We used the unnamed code with r2SCAN to calculate the mean nearest-neighbour distance, band gap and formation energy of 14 crystals of space group C2 that contain arsenic, and the table summarizes what came out. The mean atomic mass listed in the table is taken from the formula rather than from the calculations.

| crystal | mean nearest-neighbour distance (Å) | mean atomic mass (u) | band gap (eV) | formation energy (eV/atom) |
|---|---|---|---|---|
| GaB6As | 1.816 | 26.2 | 0.000 | 0.0044 |
| Cd2Ge2As3P | 2.438 | 78.2 | 0.376 | -0.1568 |
| Cd2Sn2AsP3 | 2.548 | 78.8 | 0.564 | -0.1839 |
| Cd2SiGeAs2P2 | 2.378 | 67.2 | 1.180 | -0.2003 |
| Zn2Sn2As3P | 2.451 | 78.0 | 0.533 | -0.2651 |
| Zn2Sn2AsP3 | 2.425 | 67.0 | 0.994 | -0.2692 |
| Al2GaIn2Sb4As | 2.654 | 91.5 | 0.641 | -0.2699 |
| Al2Ga2InSb4As | 2.628 | 87.0 | 0.644 | -0.2704 |
| Mg2Ge2As3P | 2.428 | 56.2 | 1.460 | -0.3713 |
| Mg2Ge2AsP3 | 2.396 | 45.2 | 1.662 | -0.3900 |
| Ga3In2As5 | 2.493 | 81.3 | 0.533 | -0.4216 |
| HfTiGa2As2 | 2.679 | 85.9 | 0.000 | -0.5627 |
| Al4GaInAs2P4 | 2.406 | 47.2 | 1.763 | -0.6080 |
| Nb3AsP2 | 2.546 | 69.3 | 0.000 | -0.9975 |

At one end of the range sits HfTiGa2As2, whose mean nearest-neighbour distance is 2.679 Å, and at the other end sits GaB6As, with 1.816 Å. On the whole, crystals with a larger mean nearest-neighbour distance also tend to have a higher mean atomic mass, although the trend is not without exceptions. Mg2Ge2As3P and Cd2SiGeAs2P2 go against this tendency: with a mean nearest-neighbour distance of 2.428 Å, Mg2Ge2As3P exceeds Cd2SiGeAs2P2 (2.378 Å) in this respect, yet its mean atomic mass, 56.2 u, is lower than that of Cd2SiGeAs2P2, 67.2 u. A further case is Nb3AsP2 compared with Cd2Ge2As3P: the mean nearest-neighbour distance of Nb3AsP2 is larger (2.546 Å against 2.438 Å), and still its mean atomic mass of 69.3 u is lower than the 78.2 u found for Cd2Ge2As3P. Although the mean nearest-neighbour distance is almost identical for Cd2Ge2As3P (2.438 Å) and Al4GaInAs2P4 (2.406 Å), the mean atomic mass is 78.2 u for the former and 47.2 u for the latter.